The table lists the band gaps of 11 crystals of space group Pm that contain sulfur, as calculated with PBE in FLEUR. All structures had been relaxed with PBEsol before the values were calculated. Values of the mean atomic mass derive from the formula rather than from the calculations.

| crystal | mean atomic mass (u) | band gap (eV) |
|---|---|---|
| CdGeS2 | 62 | 0.000 |
| Sn2Pb2TeSeS2 | 115 | 0.000 |
| Cd3HgTe3S | 119 | 0.000 |
| ZnHg3TeSe2S | 123 | 0.000 |
| Ge4TeSeS2 | 70 | 0.148 |
| Cd4Te2SeS | 102 | 0.185 |
| Fe2TeSeS2 | 64 | 0.247 |
| In4SeS3 | 79 | 0.726 |
| Cd4SeS3 | 78 | 0.977 |
| Ga4SeS3 | 57 | 1.767 |
| Zn4SeS3 | 55 | 1.886 |

For the 6 crystals that contain tellurium, the band gap averages 0.097 eV. The remaining crystals average 1.071 eV. Crystals with a higher mean atomic mass tend to have a smaller band gap. In4SeS3 does not follow this tendency. Compared with CdGeS2, it has the higher mean atomic mass (79 u against 62 u), but the larger band gap (0.726 eV against 0.000 eV).